Mean nearest-neighbour distances of crystals of space group Pmc2_1

Calculated values of mean nearest-neighbour distances are reported here for 15 crystals of space group Pmc2_1. They were obtained with Quantum ESPRESSO at the PBEsol level. The mean atomic mass listed in the table is not a calculated quantity but follows directly from the chemical formula.

<table>
<tr><th>crystal</th><th>mean nearest-neighbour distance (Å)</th><th>mean atomic mass (u)</th></tr>
<tr><td>B2PN</td><td>1.69</td><td>17</td></tr>
<tr><td>CaF2</td><td>2.25</td><td>26</td></tr>
<tr><td>InAlN2</td><td>1.96</td><td>42</td></tr>
<tr><td>FePdB2</td><td>1.97</td><td>46</td></tr>
<tr><td>ZrTiSi2</td><td>2.53</td><td>49</td></tr>
<tr><td>Ga2AsN</td><td>2.10</td><td>57</td></tr>
<tr><td>ZrNbSi2</td><td>2.53</td><td>60</td></tr>
<tr><td>GaAlAs2</td><td>2.45</td><td>62</td></tr>
<tr><td>InHgSnO4</td><td>2.15</td><td>71</td></tr>
<tr><td>GaInSbP</td><td>2.48</td><td>84</td></tr>
<tr><td>CoPtSiGe</td><td>2.31</td><td>89</td></tr>
<tr><td>PtRuSiGe</td><td>2.43</td><td>99</td></tr>
<tr><td>TaIrSi2</td><td>2.41</td><td>107</td></tr>
<tr><td>Cd2TeSe</td><td>2.69</td><td>108</td></tr>
<tr><td>HgCdTe2</td><td>2.82</td><td>142</td></tr>
</table>

There is a broad tendency for the mean nearest-neighbour distance to increase with the mean atomic mass: entries with a higher mean atomic mass mostly show a larger mean nearest-neighbour distance. The trend does not hold for CoPtSiGe and ZrTiSi2. The mean atomic mass is higher for CoPtSiGe (89 u) than for ZrTiSi2 (49 u), but the mean nearest-neighbour distance of CoPtSiGe, 2.31 Å, is smaller than the 2.53 Å of ZrTiSi2. The values of mean nearest-neighbour distance span the interval between 1.69 Å, for B2PN, and 2.82 Å, for HgCdTe2.